Crystals of space group Fm-3m that contain chlorine: lattice parameter a and elastic constant C12

The unnamed code was used with PBE to calculate lattice parameter a and elastic constant C12. The calculations cover 10 crystals of space group Fm-3m that contain chlorine. The table below gives the results.

```
crystal     a (Å)  C12 (GPa)
K2WCl6    10.0073         10
Tl2WCl6   10.0712         11
Rb2WCl6   10.2230          8
Rb2TaCl6  10.3126          7
Li6MnCl8  10.3729         20
Cs2WCl6   10.5693          6
Cs2TiCl6  10.5981          6
Cs2MoCl6  10.6079          7
Cs2HfCl6  10.7580          6
Cs2SnCl6  10.7599          6
```

As a rule, the lattice parameter a is smaller in crystals whose elastic constant C12 is higher. The tendency does not hold for every pair. For Li6MnCl8, the elastic constant C12 is higher than for K2WCl6 (20 GPa and 10 GPa), but the lattice parameter a is larger (10.3729 Å and 10.0073 Å).

Going down the group in the series K2WCl6 10 GPa, Rb2WCl6 8 GPa, Cs2WCl6 6 GPa, the elastic constant C12 decreases at every step. The mean elastic constant C12 is 6 GPa for the 5 crystals that contain caesium and 11 GPa for all others.